## Computed minimum direct gaps for crystals that contain nitrogen

The minimum direct gaps shown here for 9 crystals that contain nitrogen come from PBE calculations run in FLEUR. The structures used here come from an earlier relaxation with PBEsol. The mean atomic mass isn't a calculated result. It follows directly from the formula.

\begin{tabular}{lrr}
\hline
crystal & minimum direct gap (eV) & mean atomic mass (u) \\
\hline
Ge3N4 (Fd-3m) & 2.252 & 39.1 \\
YSc4In3N8 (Pm) & 1.205 & 45.3 \\
GaInN2 (R3m) & 0.259 & 53.1 \\
AlN (P6\_3/mmc) & 3.424 & 20.5 \\
Y2Sc2AlN5 (R3m) & 1.083 & 36.5 \\
Li4NF (I4\_1/a) & 2.440 & 10.1 \\
Y3Sc2GaN6 (Cm) & 0.894 & 42.5 \\
Ga2InN3 (I-4m2) & 0.710 & 49.4 \\
ScB3N4 (P-43m) & 3.580 & 16.7 \\
\hline
\end{tabular}

Crystals with a higher mean atomic mass tend to have a smaller minimum direct gap. Not every pair fits. The mean atomic mass of Ge3N4 is higher than that of Y2Sc2AlN5 (39.1 u against 36.5 u), and still the minimum direct gap of Ge3N4 is larger (2.252 eV against 1.083 eV).